A survey of change in volume per atom, distance to the site's neighbours and maximum gap near the Fermi level in point defects in crystals that contain arsenic

This table gathers the change in volume per atom, distance to the site's neighbours and maximum gap near the Fermi level of 9 point defects in crystals that contain arsenic, all computed at the LDA level with the unnamed plane-wave code.

```
crystal     crystal structure                      defect  change in volume (%)  mean distance to neighbours (Å)  max. gap near the Fermi level (eV)
PdAs2                    C2/c  Pt-doped, cell of 54 atoms                   0.1                            2.409                               0.377
GaAs                 wurtzite  Ge-doped, cell of 48 atoms                   0.8                            2.469                               0.302
Al2AsP                   P3m1   C-doped, cell of 48 atoms                  -2.2                            2.012                               1.099
AlGaInAs3                  Cm  Sn-doped, cell of 36 atoms                   1.9                            2.621                               0.382
Ga2AsP                    R3m   S-doped, cell of 32 atoms                   0.4                            2.429                               0.624
PdAsP                      Cc                    8.33% Ag                   0.7                            2.446                               0.264
Al2Ga2As3P                R3m  Zn-doped, cell of 32 atoms                  -0.3                            2.376                               1.023
GaAlAs2                 P-4m2  Si-doped, cell of 32 atoms                   0.0                            2.384                               0.869
InAs              zinc blende  Se-doped, cell of 32 atoms                   0.7                            2.645                               0.355
```

Of all the entries, Se-doped InAs shows the largest distance to the site's neighbours and C-doped Al2AsP the smallest: 2.645 Å against 2.012 Å. Read row by row, the table suggests that the change in volume per atom mostly follows the distance to the site's neighbours upward. The tendency does not hold everywhere. For Se-doped InAs, the distance to the site's neighbours is 2.645 Å, above the 2.469 Å of Ge-doped GaAs, but the change in volume per atom of Se-doped InAs, 0.7 %, is smaller than that of Ge-doped GaAs, 0.8 %. A mean distance to the site's neighbours of 2.316 Å is found for the 4 entries that contain phosphorus, compared with 2.506 Å for the rest.